## Calculated values of maximum atomic spin moment, formation energy and volume per atom for crystals that contain oxygen

The following table collects the calculated maximum atomic spin moment, formation energy and volume per atom of 12 crystals that contain oxygen. The calculations were carried out in VASP 6.6.1 at the PBE+U level. The column of mean atomic masses does not derive from the calculations. It follows from the composition given by the formula.

```
crystal              max. spin moment of an atom (μB)  formation energy (eV/atom)  volume per atom (Å³)  mean atomic mass (u)
RbScV2O7 (P2/c)                                  0.00                      -2.721                 13.92                    31
VAg3O3 (I-43m)                                   0.00                      -0.923                 21.07                    60
K14Ni2O9 (P1)                                    1.79                      -1.236                 20.92                    32
Rb2Sc2Cr2O7 (P-3m1)                              2.57                      -2.335                 21.23                    37
LiV2Bi3O8 (Cm)                                   2.65                      -1.847                 15.30                    62
Ca3CrPtO6 (C2/c)                                 3.68                      -2.470                 12.85                    42
Nb2Fe2O7 (Ima2)                                  3.73                      -2.424                 13.89                    37
Sr3TiFeO6 (R-3c)                                 3.74                      -3.010                 13.93                    42
CrWO3F2 (P2_1/m)                                 3.75                      -2.464                 14.20                    46
Mn3GaCu3O8 (C2/m)                                3.92                      -1.418                 13.62                    37
Mn3FeAg2O8 (Pmc2_1)                              4.27                      -1.474                 10.95                    40
NaFe2Ge3O9 (P-1)                                 4.28                      -1.956                 12.97                    33
```

Averaged over the 3 crystals that contain vanadium, the maximum atomic spin moment is 0.88 μB, compared with 3.53 μB for the others. Crystals with a larger maximum atomic spin moment tend to have a smaller volume per atom. The tendency does not hold for LiV2Bi3O8 and RbScV2O7. With a maximum atomic spin moment of 2.65 μB, LiV2Bi3O8 exceeds RbScV2O7 (0.00 μB), but the volume per atom of LiV2Bi3O8, 15.30 Å³, is larger than that of RbScV2O7, 13.92 Å³.